Fermi velocity, density, volume per atom and density of states near the Fermi level of crystals of space group P4/mmm: Calculated Values

The table lists the Fermi velocity, density, volume per atom and density of states near the Fermi level of 12 crystals of space group P4/mmm, calculated with PW91 in GPAW.

```
crystal	mean Fermi velocity (×10⁵ m/s)	density (g/cm³)	volume per atom (Å³)	DOS within 0.2 eV of the Fermi level (states/eV per atom)
ZrTaGe2	4.45	9.03	19.20	0.5
LiInO	7.41	5.50	13.87	0.2
Al2PtRh	5.81	10.27	14.22	0.4
TiRh	3.51	8.34	15.02	1.3
ZrTaC2	7.45	10.25	12.00	0.3
TaMoC2	6.65	11.54	10.83	0.5
ZrTaSi2	4.44	7.48	18.23	0.5
TaGa	6.14	12.42	16.75	0.4
CuIr	3.34	15.74	13.49	1.6
NiRu	3.73	10.71	12.38	1.4
AlCu	9.45	5.54	13.58	0.3
TiGa	4.15	6.19	15.76	0.7
```

The highest density of states near the Fermi level in the table belongs to CuIr, at 1.6 states/eV per atom, and the lowest to LiInO, at 0.2 states/eV per atom. Crystals with a higher Fermi velocity mostly have a lower density of states near the Fermi level. The tendency fails for TaMoC2 and Al2PtRh. Although TaMoC2 has the higher Fermi velocity, 6.65 ×10⁵ m/s against 5.81 ×10⁵ m/s, its density of states near the Fermi level of 0.5 states/eV per atom is higher than the 0.4 states/eV per atom of Al2PtRh.

Volumes from PW91 tend to be slightly above measured values, which makes densities slightly too low.